Volumes per atom of crystals that contain lithium

The workflow computed volumes per atom for 7 crystals that contain lithium. It used PBE as the method and VASP 6.6.1 as the program. The results are collected in the following table. The mean atomic mass is not a calculated result. It follows directly from the chemical formula.

| crystal | structure | mean atomic mass (u) | volume per atom (Å³) |
|---|---|---|---|
| Li2H | Fdd2 | 4.96 | 11.6 |
| Li3O | Fdd2 | 9.20 | 12.4 |
| SrLi6 | P-3m1 | 18.47 | 26.9 |
| LiCl | P4_2/mbc | 21.20 | 22.2 |
| LiCl | Pm-3n | 21.20 | 25.9 |
| LiCl | P-3m1 | 21.20 | 17.4 |
| LiReH6 | P4/mmm | 24.90 | 7.3 |

Knowing the volume per atom of a crystal in this table says little about its mean atomic mass. The volume per atom is largest for SrLi6 (26.9 Å³) and smallest for LiReH6 (7.3 Å³).